## Films that contain arsenic, calculated band gap, electron affinity and ionisation energy

The following table contains calculated values of the band gap, electron affinity and ionisation energy for 16 films that contain arsenic. The calculations were carried out in CP2K 2026.2 with LDA. The structures used here were obtained beforehand by relaxation with PBEsol.

```
crystal             crystal structure                    film  band gap (eV)  electron affinity (eV)  ionisation energy (eV)
La5As4P(100)                     Immm                   4.3 Å          0.801                     2.8                    3.59
Ga2AsN(11-20)                     R3m                   7.1 Å          0.500                     4.5                    5.01
AlGa2SbAs2(100)                Pmn2_1                   8.2 Å          0.851                     4.2                    5.02
Ga3In2As3P2(010)                 Imm2                   4.1 Å          1.078                     4.0                    5.07
GaBAs2(11-20)                     R3m                   7.4 Å          0.651                     4.5                    5.11
Ga2InSbAs2(11-20)                P3m1                   4.2 Å          1.280                     3.9                    5.14
GaAlAs2(010)                       Cm                  10.1 Å          0.734                     4.4                    5.18
GaIn2As3(11-20)                  P3m1                   4.2 Å          1.488                     3.8                    5.24
Ga2In3As2P3(11-20)                R3m                   6.1 Å          0.387                     4.9                    5.27
Al3In2As5(100)                   Imm2                   6.2 Å          0.378                     4.9                    5.29
Al2In2As3P(010)                    Cm                   6.2 Å          0.364                     4.9                    5.30
Al2GaIn3As3P3(010)                 Cm                   6.1 Å          0.443                     4.9                    5.33
Al2Ga2InAs5(11-20)                R3m                   4.1 Å          1.657                     3.8                    5.42
In3AsP2(11-20)                   P3m1                   4.2 Å          1.625                     3.8                    5.44
Si4AsN3O2(110)                      –  9 Å, As at the surface          0.829                     4.7                    5.53
Al2InAsP2(11-20)                 P3m1                   8.0 Å          1.258                     4.3                    5.59
```

As a rule, the crystals with the larger band gap are those with the smaller electron affinity. An exception is found in Ga2InSbAs2(11-20) and La5As4P(100): Ga2InSbAs2(11-20) has the larger band gap of the two (1.280 eV against 0.801 eV), yet its electron affinity is larger than that of La5As4P(100) (3.9 eV against 2.8 eV).